I ran SCAN calculations in VASP 6.6.1 on 7 crystals of four elements, and the table below collects their minimum direct gap and effective electron mass. The geometries come from an earlier relaxation with r2SCAN.

| crystal | minimum direct gap (eV) | electron mass (mₑ) |
|---|---|---|
| SiGe3Sn2N8 (Pm) | 1.807 | 0.24 |
| NaHSeO4 (P2_1/c) | 4.245 | 0.63 |
| LaMgScO4 (Aem2) | 4.045 | 1.12 |
| SrTi2SnO6 (Amm2) | 2.363 | 0.90 |
| Zn5TeSeS3 (Imm2) | 1.576 | 0.15 |
| Sc2GeTe2Se2 (I-4m2) | 0.607 | 0.38 |
| K2TeOF4 (Cmcm) | 5.377 | 1.59 |

Crystals with a larger effective electron mass mostly have a larger minimum direct gap as well, though not in every case. Compare LaMgScO4 with NaHSeO4: LaMgScO4 has the larger effective electron mass (1.12 mₑ versus 0.63 mₑ), but a minimum direct gap (4.045 eV) that is smaller than that of NaHSeO4 (4.245 eV). I find the largest effective electron mass for K2TeOF4 (1.59 mₑ) and the smallest for Zn5TeSeS3 (0.15 mₑ).